# Crystals that contain selenium: band gaps

The data cover 11 crystals that contain selenium. Their band gaps were computed in the unnamed plane-wave code at the LDA level. The mean atomic mass was taken from the formula, not from the calculations.

| crystal | mean atomic mass (u) | band gap (eV) |
|---|---|---|
| PbSe2 (fluorite) | 121.7 | 0.0 |
| WSe2 (P-6m2) | 113.9 | 1.1 |
| HfSeS (P3m1) | 96.5 | 0.3 |
| MoSe2 (P6_3/mmc) | 84.6 | 0.8 |
| ZrSe3 (P2_1/m) | 82.0 | 0.0 |
| GeSe2 (Fdd2) | 76.9 | 1.3 |
| TiSe2 (CdI2 type) | 68.6 | 0.0 |
| ZrSeS (P3m1) | 67.4 | 0.2 |
| TiSeS (P3m1) | 53.0 | 0.0 |
| K2Se (antifluorite) | 52.4 | 2.1 |
| NaSe (P6_3/mmc) | 51.0 | 0.4 |

In the series TiSeS 0.0 eV, ZrSeS 0.2 eV, HfSeS 0.3 eV, only one element changes, moving down its group. The band gap increases every time. Knowing the band gap of a crystal here gives no clear hint about its mean atomic mass.